Below: band gap and formation energy for 7 crystals of space group P312 that contain tin, as calculated with r2SCAN in VASP. Unlike the other columns, the mean atomic mass followed directly from the formula.

| crystal | band gap (eV) | mean atomic mass (u) | formation energy (eV/atom) |
|---|---|---|---|
| CuAuSn2 | 0.000 | 124.48 | −0.0542 |
| MoSnPbO6 | 1.081 | 57.54 | −1.8547 |
| CdMoSnO6 | 2.199 | 47.01 | −1.7839 |
| SrMoSnO6 | 2.378 | 44.25 | −2.3501 |
| GeSnO4 | 3.131 | 42.56 | −1.5751 |
| CaMoSnO6 | 2.378 | 38.97 | −2.3301 |
| TiSnO4 | 3.989 | 38.43 | −2.3124 |

In most cases, a crystal with a higher mean atomic mass showed a smaller band gap. One case ran the other way: GeSnO4, with the higher mean atomic mass (42.56 u against 38.97 u for CaMoSnO6), had a band gap of 3.131 eV, larger than the 2.378 eV of CaMoSnO6. TiSnO4 came out with the largest band gap (3.989 eV), while CuAuSn2 had the smallest band gap (0.000 eV). Similar mean atomic mass did not mean similar band gap here. For CaMoSnO6 and TiSnO4 the mean atomic mass was 38.97 u and 38.43 u, while the band gap was 2.378 eV and 3.989 eV.